Log entry: mean nearest-neighbour distance and density of crystals that contain oxygen

I calculated the mean nearest-neighbour distance and density of 13 crystals that contain oxygen with rigid-ion Morse in LAMMPS, and the table below lists the results. The mean atomic mass is not a result of the calculations. It follows from the formula.

```
crystal        structure  mean atomic mass (u)  mean nearest-neighbour distance (Å)  density (g/cm³)
Ba2SiGeO6          Fm-3m                    47                                 2.08              6.7
Ti3SnO8             Immm                    33                                 1.97              5.0
Ti3SiO8             C222                    25                                 1.85              3.8
SiGeSn2O8           Cmm2                    39                                 1.90              6.2
Li5AlO4             Pmmn                    13                                 1.84              2.2
Li2Si2O5            Ccc2                    17                                 1.66              2.4
Sc2O3             Pna2_1                    28                                 2.04              3.6
BaSr2CaZr4O12       Imm2                    45                                 2.23              5.2
BaO            NiAs type                    77                                 2.76              6.1
Li8TiO6           P6_3cm                    13                                 1.90              2.3
Sr2SiGeO6          Fm-3m                    37                                 2.03              5.7
SrSc2ZrO6         P4/mmm                    36                                 2.16              4.7
Zr3SiO8            P-43m                    36                                 1.91              5.5
```

I get the smallest mean nearest-neighbour distance for Li2Si2O5 (1.66 Å) and the largest mean nearest-neighbour distance for BaO (2.76 Å). On the whole the mean nearest-neighbour distance goes up with the mean atomic mass, with some exceptions. SiGeSn2O8 and Sc2O3 do not fit the trend: mean atomic mass 39 u against 28 u, yet mean nearest-neighbour distance 1.90 Å against 2.04 Å, so the mean nearest-neighbour distance of SiGeSn2O8 is smaller.